Point defects in crystals that contain gallium and their change in volume per atom and maximum gap near the Fermi level

For 12 point defects in crystals that contain gallium we compute the change in volume per atom and maximum gap near the Fermi level with r2SCAN, using the unnamed plane-wave code, and collect the results in the table below.

| crystal | crystal structure | defect | change in volume (%) | max. gap near the Fermi level (eV) |
|---|---|---|---|---|
| Li2AlGaO4 | C222_1 | Cd-doped, cell of 32 atoms | 4.957 | 3.752 |
| YGaO3 | P6_3cm | Ge-doped, cell of 30 atoms | 0.939 | 3.220 |
| GaP | zinc blende | 6.25% Bi | 2.876 | 1.466 |
| GaN | zinc blende | F-doped, cell of 32 atoms | 1.642 | 1.378 |
| Al3GaSb2AsP | Pm | Te-doped, cell of 32 atoms | 0.462 | 1.128 |
| Ga3InS6 | R3 | Zn-doped, cell of 40 atoms | -1.121 | 1.051 |
| Y6ScGaN8 | C2/m | 12.5% O | 1.541 | 1.018 |
| GaAs | wurtzite | S-doped, cell of 48 atoms | 0.413 | 0.855 |
| Al2Ga3InN6 | Cm | 25% Mn | 1.067 | 0.633 |
| Ga3In2N5 | R3m | 12.5% Sn | 0.133 | 0.615 |
| Sc5GaN6 | P-3m1 | Hf-doped, cell of 48 atoms | -0.003 | 0.581 |
| GaInTe2 | I4/mcm | Ni-doped, cell of 32 atoms | -3.190 | 0.280 |

The table shows a general tendency for the maximum gap near the Fermi level to rise as the change in volume per atom rises. Al2Ga3InN6 with 25% Mn and Zn-doped Ga3InS6 depart from the trend. With a change in volume per atom of 1.067 %, Al2Ga3InN6 with 25% Mn exceeds Zn-doped Ga3InS6 (-1.121 %), yet the maximum gap near the Fermi level of Al2Ga3InN6 with 25% Mn, 0.633 eV, is smaller than that of Zn-doped Ga3InS6, 1.051 eV. A mean maximum gap near the Fermi level of 0.645 eV characterizes the 4 crystals that contain indium, compared with 1.675 eV for the others.